Crystals with the fcc structure: lattice parameter a and density

For 8 crystals with the fcc structure we compute the lattice parameter a and density with revPBE, using VASP, and collect the results in the table below.

```
crystal,a (Å),density (g/cm³)
Ir,3.8854,21.77
Hf,4.5072,12.95
Lu,4.9481,9.59
Cu,3.6656,8.57
Nb,4.2348,8.12
Zn,3.9785,6.90
In,4.8424,6.72
Ge,4.3036,6.05
```

The lattice parameter a spans a range from 3.6656 Å for Cu to 4.9481 Å for Lu. Knowing the density of a crystal in this table tells little about its lattice parameter a.